Below are the maximum atomic spin moments of 14 crystals of two elements. These were computed, not measured. We used vdW-DF-C09 as run in SIESTA. We did not relax the structures here. That had been done earlier with PBEsol. The mean atomic mass in the table followed directly from each formula.

| crystal | max. spin moment of an atom (μB) | mean atomic mass (u) |
|---|---|---|
| Mn3Sn (P6_3/mmc) | 1.6 | 71 |
| FeCo7 (P4/mmm) | 2.6 | 59 |
| Co2Cu (I4/mcm) | 1.6 | 60 |
| LaCo5 (P6/mmm) | 1.4 | 72 |
| Fe2P (Pnma) | 1.4 | 48 |
| Ni3Cu4 (I4/mmm) | 0.4 | 61 |
| TaCo (WC type) | 0.6 | 120 |
| FeGe (P6/mmm) | 1.3 | 64 |
| ScCo2 (cubic Laves) | 0.2 | 54 |
| FeCo (CsCl type) | 2.7 | 57 |
| NiCu (CsCl type) | 0.2 | 61 |
| CrN (rock salt) | 1.8 | 33 |
| FeW3 (R-3m) | 2.1 | 152 |
| FeP (Pnma) | 0.6 | 43 |

Knowing the maximum atomic spin moment did not help to predict the mean atomic mass here. The two were not clearly related. The 6 crystals that contain iron had a mean maximum atomic spin moment of 1.8 μB. The others averaged 1.0 μB.